Calculated minimum optical phonon frequency, maximum zone-centre phonon frequency without LO shift, band gap and mean nearest-neighbour distance for crystals that contain silver

The minimum optical phonon frequency, maximum zone-centre phonon frequency without LO shift, band gap and mean nearest-neighbour distance shown here were calculated for 7 crystals that contain silver with VASP 6.6.1 at the r2SCAN level.

```
crystal             min. optical phonon at Γ (cm⁻¹)  max. phonon at Γ, no LO shift (cm⁻¹)  band gap (eV)  mean nearest-neighbour distance (Å)
Cu3Ag (Cu3Au type)                            134.4                                 228.9          0.000                                2.637
Ag3Pt (Cu3Au type)                            111.0                                 177.0          0.000                                2.867
InAgSe2 (I-42d)                                24.0                                 206.6          0.372                                2.621
Ag4Br3Cl (Pm-3m)                               24.7                                 141.7          1.165                                2.864
ZrAg (P4/nmm)                                 125.0                                 211.8          0.000                                2.908
CuAgSe (Cmcm)                                  27.3                                 219.2          0.156                                2.440
Ag3SCl (R3)                                    48.0                                 274.7          0.976                                2.544
```

For most crystals, the larger the band gap, the lower the minimum optical phonon frequency. The trend does not always hold. Ag4Br3Cl has a larger band gap than InAgSe2 (1.165 eV against 0.372 eV), yet its minimum optical phonon frequency is higher: 24.7 cm⁻¹ compared with 24.0 cm⁻¹.